For 8 molybdenum vacancies in crystals that contain molybdenum, the outward shift of the neighbours, density of states near the Fermi level and maximum shift of a host atom were calculated with PBEsol in the unnamed plane-wave code. The results are given in the following table.

```
crystal,crystal structure,defect,mean outward shift of neighbours (Å),DOS within 0.4 eV of the Fermi level (states/eV per atom),max. shift of a host atom (Å)
AlMoB,Cmcm,"Mo vacancy, cell of 29 atoms",-0.04,0.288,0.19
Al8Mo3,C2/m,"Mo vacancy (11-fold site), cell of 32 atoms",-0.01,0.288,0.20
MoN,P6_3mc,"Mo vacancy (site 2 of 2), cell of 31 atoms",0.00,0.434,0.12
BaMo6S8,R-3,"Mo vacancy, cell of 29 atoms",-0.04,0.462,0.17
WMo,Cmme,"Mo vacancy, −1.6% biaxial strain in the (001) plane, cell of 35 atoms",-0.01,0.551,0.03
Nb4WMo5,P4/mmm,"Mo vacancy (site 1 of 3), cell of 39 atoms",-0.02,0.669,0.02
Mo,bcc,"Mo vacancy, cell of 31 atoms",-0.01,0.677,0.03
TaMo,Cmmm,"Mo vacancy, cell of 31 atoms",-0.04,0.786,0.06
```

At 0.20 Å, the maximum shift of a host atom of the Mo vacancy in Al8Mo3 is the largest in this set. That of the Mo vacancy in Nb4WMo5, at 0.02 Å, is the smallest. A tendency is apparent: where the maximum shift of a host atom is larger, the density of states near the Fermi level is usually lower. The tendency is not followed by the Mo vacancy in TaMo and the Mo vacancy in Nb4WMo5. Here the Mo vacancy in TaMo has the larger maximum shift of a host atom, 0.06 Å compared with 0.02 Å, while its density of states near the Fermi level of 0.786 states/eV per atom is higher than the value of 0.669 states/eV per atom for the Mo vacancy in Nb4WMo5.